Calculated change in volume per atom, density of states near the Fermi level and distance to the site's neighbours of point defects in crystals that contain indium

The entries in the table are the change in volume per atom, density of states near the Fermi level and distance to the site's neighbours of 16 point defects in crystals that contain indium, computed with r2SCAN in the unnamed plane-wave code.

| crystal | crystal structure | defect | change in volume (%) | DOS within 0.4 eV of the Fermi level (states/eV per atom) | mean distance to neighbours (Å) |
|---|---|---|---|---|---|
| In3Au4Sn3 | P3m1 | 25% Pt | -2.73 | 0.331 | 2.78 |
| Ca2In8Ag | P4/mmm | Si-doped, cell of 44 atoms | -0.74 | 0.407 | 3.27 |
| InSb | Cmcm | 16.7% Ga | -2.24 | 0.373 | 3.22 |
| Ca2InN | Cmcm | S-doped, cell of 32 atoms | 2.63 | 0.220 | 2.70 |
| In2Pt | antifluorite | 6.25% Ga | -1.20 | 0.401 | 2.68 |
| InBSbN | R3m | O-doped, cell of 28 atoms | 0.86 | 0.131 | 1.50 |
| GaIn3As2N2 | P-4m2 | 12.5% Sn | 1.91 | 0.189 | 2.57 |
| In2Au | antifluorite | 6.25% Ag | -0.77 | 0.325 | 2.88 |
| LaNbInC | P6_3mc | 12.5% Al | -0.75 | 0.577 | 3.42 |
| InRh | CsCl type | Mg-doped, cell of 32 atoms | -0.63 | 0.438 | 2.78 |
| In8As5N3 | I-4m2 | Se-doped, cell of 32 atoms | 0.42 | 0.095 | 2.71 |
| In4Te3 | R-3m | 8.33% Cl | 0.66 | 0.392 | 3.21 |
| Ti2InC | P6_3/mmc | Cd-doped, cell of 32 atoms | -0.02 | 0.370 | 3.08 |
| InAg3 | Cu3Au type | Cd-doped, cell of 32 atoms | 0.70 | 0.287 | 2.99 |
| Ga4In2Sb5As | Pm | 20% Sn | -0.58 | 0.147 | 2.75 |
| InAgS2 | P3m1 | Si-doped, cell of 36 atoms | -1.27 | 0.148 | 2.19 |

If the crystals are compared in pairs, the one with the higher density of states near the Fermi level mostly has the larger distance to the site's neighbours too. An exception is found in In2Pt with 6.25% Ga and Cd-doped InAg3, where the crystal with the higher density of states near the Fermi level, In2Pt with 6.25% Ga (0.401 states/eV per atom against 0.287 states/eV per atom), has the smaller distance to the site's neighbours, 2.68 Å against 2.99 Å.